Calculations with PBEsol in VASP 6.6.1 give the volumes per atom of the 11 crystals of space group P6_3/mmc that contain carbon listed in the table below. Unlike the other columns, the mean atomic mass is not calculated but follows from the formula alone.

```
crystal   volume per atom (Å³)  mean atomic mass (u)
Zr2NbC                    16.9                  71.8
Zr2TaC                    16.8                  93.9
Zr2VC                     15.9                  61.4
TaW3C2                    12.8                 126.1
Ta3RuC2                   12.7                 111.3
LuAl3C3                   12.0                  41.7
Ta2Al3C4                  11.1                  54.5
HfV4C3                    10.9                  52.3
YbC6                      10.0                  35.0
CrMoC2                     9.2                  43.0
C                          5.6                  12.0
```

Crystals with a larger volume per atom tend to have a higher mean atomic mass as well, though the rule is not without exceptions. Zr2NbC is an exception: its volume per atom is larger than that of TaW3C2 (16.9 Å³ against 12.8 Å³), yet its mean atomic mass is lower, 71.8 u against 126.1 u. The comparison of Zr2VC with Ta3RuC2 likewise runs against the trend. The volume per atom of Zr2VC is larger (15.9 Å³ versus 12.7 Å³), but its mean atomic mass of 61.4 u is lower than the 111.3 u of Ta3RuC2. The volume per atom spans a range from 5.6 Å³ for C up to 16.9 Å³ for Zr2NbC. The series Zr2VC 15.9 Å³, Zr2NbC 16.9 Å³, Zr2TaC 16.8 Å³ differs in one element only, which descends through one group of the periodic table. Along it the volume per atom does not move steadily up or down.